Point defects in crystals that contain titanium: change in volume per atom and distance to the site's neighbours

We used VASP 6.6.1 with LDA to calculate the change in volume per atom and distance to the site's neighbours of 8 point defects in crystals that contain titanium. The table shows what came out.

\begin{tabular}{lrrrr}
\hline
crystal & crystal structure & defect & change in volume (\%) & mean distance to neighbours (Å) \\
\hline
TiW & Cmmm & 12.5\% Hf & 1.633 & 2.7590 \\
Ti4Co7Ge6 & Im-3m & 14.3\% Ru & 2.607 & 2.4151 \\
Ti3Co3Si2Ge & P-62m & 25\% As & 0.564 & 2.4865 \\
TiO2 & I4/mmm & 12.5\% Cl & 8.870 & 2.3351 \\
HfTi2CN2 & P-3m1 & W-doped, cell of 24 atoms & 0.272 & 2.1644 \\
TiSi2O6 & C222 & 16.7\% F & -3.086 & 1.7486 \\
Ti3Cr3C2N4 & P3m1 & 11.1\% Mn & -0.014 & 2.0207 \\
Mg2TiO4 & P4\_122 & N-doped, cell of 28 atoms & 0.907 & 2.0555 \\
\hline
\end{tabular}

When we compare the distance to the site's neighbours with the change in volume per atom, we see that a larger distance to the site's neighbours usually comes with a larger change in volume per atom. This does not hold for TiW with 12.5% Hf and TiO2 with 12.5% Cl, though: the distance to the site's neighbours of TiW with 12.5% Hf is larger (2.7590 Å compared with 2.3351 Å), yet its change in volume per atom is smaller than that of TiO2 with 12.5% Cl (1.633 % compared with 8.870 %).